The ionisation energy, band gap, electron affinity and surface energy of films with (100) faces that contain arsenic

Calculations with PBE in VASP 6.6.1 gave the ionisation energy, band gap, electron affinity and surface energy of 9 films with (100) faces that contain arsenic. The table below shows the results.

```
crystal          crystal structure    film  ionisation energy (eV)  band gap (eV)  electron affinity (eV)  surface energy (J/m²)
AlGa2SbAs2(100)               Imm2   8.4 Å                   4.788          0.713                     4.1                    0.5
AlGa2As3(100)                I-4m2   4.1 Å                   5.362          1.583                     3.8                    0.5
Ga2InAs3(100)                I-4m2   8.3 Å                   4.869          0.871                     4.0                    0.5
KMgAs(100)                  P4/nmm  11.4 Å                   3.635          0.821                     2.8                    0.5
In3Sb2As(100)                 Imm2   6.9 Å                   4.700          0.393                     4.3                    0.4
Al3AsP2(100)                 I-4m2   5.9 Å                   5.494          0.394                     5.1                    0.9
GaInAsP(100)                Pmn2_1   6.2 Å                   5.167          0.623                     4.5                    0.6
In5AsN4(100)                  Imm2   5.5 Å                   4.930          0.440                     4.5                    0.9
Tl2Ag2AsCl(100)             Pmn2_1   4.6 Å                   4.564          1.235                     3.3                    0.1
```

The electron affinity ranges from 2.8 eV for KMgAs(100) to 5.1 eV for Al3AsP2(100). The table shows a tendency. The larger the band gap, the smaller the electron affinity, in most cases. AlGa2As3(100) goes against this tendency when set beside KMgAs(100). Its band gap is larger (1.583 eV against 0.821 eV). Its electron affinity is larger (3.8 eV against 2.8 eV).